# Results for point defects in crystals that contain carbon: maximum shift of a host atom and defect formation energy

The following table gives the maximum shift of a host atom and defect formation energy of 14 point defects in crystals that contain carbon. Every value in it was calculated with PET-OMat-S in UPET 0.3.1.

| crystal | crystal structure | defect | max. shift of a host atom (Å) | defect formation energy (eV) |
|---|---|---|---|---|
| HfC | rock salt | Hf vacancy, cell of 31 atoms | 0.11 | 8.90 |
| Hf4CN2 | I-4m2 | N vacancy (site 1 of 2), cell of 34 atoms | 0.06 | 3.72 |
| Ta2CN | Cmc2_1 | C-on-N antisite, cell of 32 atoms | 0.01 | 2.23 |
| Zr2Nb3SiCN3 | Cm | Nb vacancy (6-fold site), cell of 29 atoms | 1.25 | 1.90 |
| WMoSi4C6 | P3m1 | C vacancy (site 5 of 6), cell of 47 atoms | 0.32 | 1.57 |
| ZrHfC2 | P4/nmm | C vacancy (next to 5 Hf and 1 Zr), cell of 31 atoms | 0.08 | 1.36 |
| Si2GeC | Pm | Ge vacancy (site 3 of 3), cell of 23 atoms | 0.41 | 1.26 |
| Ti2Ta2NbVC6 | Amm2 | C vacancy (site 5 of 6), cell of 23 atoms | 0.22 | 0.41 |
| SnC | P6_3mc | C vacancy (site 2 of 2), +0.8% biaxial strain in the (0001) plane, cell of 31 atoms | 0.04 | 0.19 |
| Zr2InC | P6_3/mmc | N interstitial, cell of 33 atoms | 0.40 | -0.38 |
| VBC | P-6m2 | C vacancy, cell of 35 atoms | 0.19 | -0.39 |
| Nb4C3 | R-3m | C vacancy (site 2 of 2), cell of 27 atoms | 0.05 | -0.63 |
| Ti2CN | P4/mmm | N-on-C antisite, cell of 32 atoms | 0.03 | -1.73 |
| TiCrC2 | R-3m | Ti-on-Cr antisite, cell of 28 atoms | 0.08 | -1.89 |

A plot of defect formation energy against maximum shift of a host atom for these crystals would show no clear trend. Of the crystals in the table, 3 contain hafnium. Their mean defect formation energy is 4.66 eV, against 0.23 eV for the remaining ones. Of the crystals in the table, the Hf vacancy in HfC has the highest defect formation energy (8.90 eV) and the Ti-on-Cr antisite in TiCrC2 the lowest (-1.89 eV). All defects here carry no charge. Their energies assume that atoms are exchanged with the pure elements.